Sheets that contain sulfur: ionisation energy and effective electron mass

This table holds 6 sheets that contain sulfur. For each one it gives the ionisation energy and effective electron mass, as calculated with LDA in Quantum ESPRESSO. We did not relax the structures again. They had been relaxed with r2SCAN before.

| crystal | ionisation energy (eV) | electron mass (mₑ) |
|---|---|---|
| GaInSeS | 5.672 | 0.303 |
| HfSn3S8 | 6.803 | 0.334 |
| ZrSn3S8 | 6.799 | 0.359 |
| Mo2TeSe2S | 5.481 | 0.484 |
| MoSeS | 5.876 | 0.492 |
| ZrS3 | 6.194 | 0.519 |

Knowing the effective electron mass of a crystal here does not tell us much about its ionisation energy. The effective electron mass ranges from 0.303 mₑ for GaInSeS to 0.519 mₑ for ZrS3.